## Calculated lattice parameter a and elastic constant C13 for crystals of space group P4/mbm

This table gives calculated lattice parameter a and elastic constant C13 of 6 crystals of space group P4/mbm. The calculations were done with PBEsol in Quantum ESPRESSO.

```
crystal	a (Å)	C13 (GPa)
Zr2WSi2	6.66	117.58
Zr2TaSi2	6.82	108.93
Zr2NbSi2	6.84	102.52
LaB2C2	5.38	58.23
YB2C2	5.33	41.80
ScB2C2	5.26	12.68
```

At 117.58 GPa, the elastic constant C13 of Zr2WSi2 is the highest in the table. At 12.68 GPa, that of ScB2C2 is the lowest. Crystals with higher elastic constants C13 mostly have larger lattice parameters a as well. Zr2WSi2 and Zr2NbSi2 go against this. Zr2WSi2 has the higher elastic constant C13 (117.58 GPa against 102.52 GPa), yet its lattice parameter a, 6.66 Å, is smaller than that of Zr2NbSi2, 6.84 Å. Averaged over the 3 crystals that contain boron, the elastic constant C13 is 37.57 GPa. For the remaining crystals it is 109.68 GPa. Down the group, the elastic constant C13 increases steadily: ScB2C2 12.68 GPa, YB2C2 41.80 GPa, LaB2C2 58.23 GPa.